For 8 crystals of space group P-6m2, the density of states near the Fermi level and degree of spin polarisation near the Fermi level were calculated with LDA (VWN), using FLEUR MaX-R8.1. The table collects the results. The structures used here come from an earlier relaxation with PBEsol. The mean atomic mass is not a calculated result. It follows directly from the formula.

```
crystal     DOS within 0.2 eV of the Fermi level (states/eV per atom)  degree of spin polarisation (%)  mean atomic mass (u)
ZnCo3NiCu3                                                      0.871                               54                    61
Co3NiCu3Ag                                                      0.872                               62                    67
Co6NiAg                                                         0.880                               65                    65
Co3NiCu3Hg                                                      0.918                               58                    78
InCo3NiCu3                                                      1.059                               63                    68
Fe6NiAg                                                         1.583                               25                    63
CoNi4Pd5                                                        1.710                               78                    83
NiAgRh6                                                         1.853                               16                    98
```

No clear connection between the density of states near the Fermi level and the degree of spin polarisation near the Fermi level appears among these crystals. The degree of spin polarisation near the Fermi level ranges from 16 % for NiAgRh6 to 78 % for CoNi4Pd5. For the degree of spin polarisation near the Fermi level, the mean is 42 % over the 4 crystals that contain silver and 63 % over all others.